## Crystals that contain nickel: densities of states at the Fermi level

The table lists the densities of states at the Fermi level of 17 crystals that contain nickel, calculated with r2SCAN in the unnamed code. The calculations start from structures that had already been relaxed with PBEsol. The mean atomic mass requires no calculation beyond the formula, so it is not a computed result.

| crystal | structure | mean atomic mass (u) | DOS at the Fermi level (states/eV per atom) |
|---|---|---|---|
| CoNi3Si4 | R3 | 43 | 0.21 |
| NiSi | Pnma | 43 | 0.25 |
| Y2MnNiPb2 | P-4m2 | 118 | 0.26 |
| CoNiPt2Si4 | Pm | 78 | 0.27 |
| NiPtSiGe | Pmn2_1 | 89 | 0.29 |
| FeNi3B4 | Pm | 34 | 0.34 |
| CoNi3Sn4 | R3 | 89 | 0.47 |
| VNiCu | Imm2 | 58 | 0.61 |
| Fe2Co3Ni3 | Pmmm | 58 | 0.66 |
| Al4CoNi3 | R3 | 43 | 0.67 |
| Hf2CoNi3Si4 | Cm | 70 | 0.68 |
| Ni2O3 | R-3c | 33 | 0.75 |
| Co4Ni4CN | P4/mmm | 50 | 0.88 |
| Fe2CoNi | P4/mmm | 57 | 1.01 |
| Co3Ni3W2 | Pmmm | 90 | 1.09 |
| Co3Ni3Mo2 | Pmmm | 68 | 1.13 |
| Pr2TiNiO6 | Fm-3m | 48 | 2.04 |

Of the crystals in the table, Pr2TiNiO6 has the highest density of states at the Fermi level at 2.04 states/eV per atom, and CoNi3Si4 has the lowest, at 0.21 states/eV per atom. In this table, the density of states at the Fermi level and the mean atomic mass show no clear relation to each other. A mean density of states at the Fermi level of 0.34 states/eV per atom is found for the 5 crystals that contain silicon, against 0.83 states/eV per atom for all other entries.